Below are the mean nearest-neighbour distance, band gap and net spin moment per atom for 10 crystals that contain sulfur. I obtained every value from PBE calculations run in VASP 6.6.1.

| crystal | mean nearest-neighbour distance (Å) | band gap (eV) | net moment per atom (μB) |
|---|---|---|---|
| Ta3VS10 (P4mm) | 2.29 | 0.00 | 0.1 |
| VCrS4 (Cmmm) | 2.31 | 0.00 | 0.5 |
| MnS (Cmc2_1) | 2.37 | 1.46 | 0.0 |
| Mn2SeS (C222) | 2.41 | 1.12 | 0.0 |
| CaMnS3 (P6_3mc) | 2.43 | 0.00 | 0.6 |
| TlCo2S2 (I4/mmm) | 2.44 | 0.00 | 0.4 |
| Ta4MnS8 (P6_3/mmc) | 2.48 | 0.00 | 0.3 |
| KGdRu2S6 (P4/mmm) | 2.49 | 0.00 | 0.7 |
| LiCrSeS (R3m) | 2.50 | 0.90 | 0.8 |
| NaDyS2 (R-3m) | 2.80 | 0.00 | 1.2 |

I find the largest mean nearest-neighbour distance for NaDyS2, at 2.80 Å, and the smallest mean nearest-neighbour distance for Ta3VS10, at 2.29 Å. I see a general tendency for a larger mean nearest-neighbour distance to go with a larger net spin moment per atom.

The trend fails for Mn2SeS and VCrS4. Mn2SeS leads in mean nearest-neighbour distance, 2.41 Å to 2.31 Å, and yet its net spin moment per atom of 0.0 μB is smaller than the 0.5 μB of VCrS4. Ta4MnS8 and CaMnS3 break the tendency as well. In my results Ta4MnS8 has the larger mean nearest-neighbour distance, 2.48 Å against 2.43 Å for CaMnS3, while its net spin moment per atom of 0.3 μB is smaller than the 0.6 μB I obtained for CaMnS3. The mean nearest-neighbour distance of Mn2SeS, 2.41 Å, is close to that of CaMnS3, 2.43 Å. The net spin moment per atom is not, since I get 0.0 μB and 0.6 μB.